Calculated density and mean nearest-neighbour distance of crystals of three elements

Calculated values of density and mean nearest-neighbour distance follow for 16 crystals of three elements. Method: CHGNet 0.3.0. Program: the chgnet package. The mean atomic mass comes from the formula, not from the calculations.

```
crystal          structure  density (g/cm³)  mean nearest-neighbour distance (Å)  mean atomic mass (u)
GaAlAs2                 Cm             4.32                                2.482                  61.6
InPd2Sb               Pmma             9.02                                2.750                 112.4
Ti2MnO4             spinel             4.41                                2.054                  30.7
LiCoO2                R-3m             4.94                                1.983                  24.5
GeSn4C3               P3m1             6.36                                2.272                  72.9
Al2CoO4             spinel             4.28                                1.941                  25.3
Ca2VN3                C2/c             3.36                                2.020                  28.9
MgZn3O4               Amm2             4.57                                1.973                  35.6
MgCdTe2                R3m             4.62                                2.824                  98.0
Zr11VO24              Pmm2             5.70                                2.051                  40.0
Cu2As2O7              C2/m             4.44                                1.752                  35.4
CsPbCl3   cubic perovskite             3.91                                3.109                  89.3
GaInO3                 R-3             6.66                                2.007                  46.5
AlGa2P3               P3m1             3.44                                2.380                  43.2
MnCO3                 R-3c             3.52                                1.486                  23.0
CuAuSn2               Pnnm             9.55                                2.705                 124.5
```

On the whole, the mean nearest-neighbour distance is larger where the mean atomic mass is higher. One exception: MgZn3O4 has a higher mean atomic mass than Ca2VN3, 35.6 u against 28.9 u, but a smaller mean nearest-neighbour distance, 1.973 Å against 2.020 Å. Of the crystals listed, CsPbCl3 has the largest mean nearest-neighbour distance (3.109 Å). The smallest belongs to MnCO3 (1.486 Å).